We ran PBE calculations in SIESTA 5.4.2 for 6 films with (001) faces, and the table gives their ionisation energy and band gap. Before these calculations, the structures were relaxed with LDA.

| crystal | crystal structure | film | ionisation energy (eV) | band gap (eV) |
|---|---|---|---|---|
| SiO2(001) | P4_12_12 | 8.6 Å | 7.90 | 3.91 |
| CaMoO4(001) | I4_1/a | 5.5 Å | 7.07 | 3.61 |
| TiO2(001) | – | 9 Å, O at the surface | 6.12 | 2.49 |
| Ti3S2O4(001) | – | 9 Å, S at the surface | 5.96 | 0.52 |
| Ti3O5(001) | Cmcm | 4.9 Å | 4.50 | 0.82 |
| HfWO4(001) | P2_1/c | 7.7 Å | 3.88 | 0.24 |

- No crystal here exceeds the band gap of SiO2(001), which is 3.91 eV, and none falls below that of HfWO4(001), which is 0.24 eV.
- The ionisation energy and the band gap tend to rise together: a higher ionisation energy usually comes with a larger band gap.
- The tendency does not hold for Ti3S2O4(001) and Ti3O5(001). The ionisation energy of Ti3S2O4(001) is higher, at 5.96 eV against 4.50 eV, but its band gap is smaller: 0.52 eV against 0.82 eV.